For 8 crystals of two elements, the density and volume per atom were calculated with PBE in VASP, and the results are collected in the table. The mean atomic mass requires no calculation beyond the formula, so it is not a computed result.

| crystal | mean atomic mass (u) | density (g/cm³) | volume per atom (Å³) |
|---|---|---|---|
| TaAl2 (P-1) | 78.3 | 7.3 | 17.9 |
| B6I (P-3m1) | 27.4 | 2.4 | 18.6 |
| Sc2Os (P4/nmm) | 93.4 | 7.7 | 20.1 |
| Si3Se2 (P-3m1) | 48.4 | 3.5 | 22.8 |
| Ga3Sb (I4/mmm) | 82.7 | 6.0 | 22.9 |
| LaTa2 (cubic Laves) | 166.9 | 11.9 | 23.2 |
| Mo2Sn (rutile) | 103.5 | 7.3 | 23.6 |
| Zr4Ag (P-62m) | 94.6 | 5.3 | 29.7 |

As a rule, the crystals with the higher mean atomic mass are also those whose density is higher. Zr4Ag and TaAl2 go against this tendency. The mean atomic mass of Zr4Ag is higher (94.6 u against 78.3 u), while its density is lower: 5.3 g/cm³ against 7.3 g/cm³. Zr4Ag is less dense than TaAl2 even though its atoms are heavier. The reason is the volume per atom, which is 29.7 Å³ for Zr4Ag and 17.9 Å³ for TaAl2. Since density is mean atomic mass divided by this volume, the larger volume outweighs the heavier atoms. Among these crystals, the density is highest for LaTa2 and lowest for B6I, at 11.9 g/cm³ and 2.4 g/cm³ respectively.